### Computed values for films with (001) faces that contain oxygen: surface energy and electron affinity

For 7 films with (001) faces that contain oxygen, we collect here the surface energy and electron affinity as calculated with PBEsol using Quantum ESPRESSO.

```
crystal,crystal structure,film,surface energy (J/m²),electron affinity (eV)
TaNO(001),C2/m,12.8 Å,1.28,4.452
Mg2ZnO3(001),Immm,13.5 Å,2.17,2.897
LaGaO3(001),Pnma,5.5 Å,1.16,2.912
KClO4(001),Pnma,10.9 Å,0.11,1.767
SnO2(001),Pbcn,5.3 Å,1.40,6.387
BeO(001),P4_2/mnm,6.7 Å,1.92,1.636
HfO2(001),rutile,11.2 Å,2.08,2.010
```

Among these crystals, Mg2ZnO3(001) has the highest surface energy at 2.17 J/m², while KClO4(001) has the lowest at 0.11 J/m². The electron affinity does not follow the surface energy in any clear way across this set.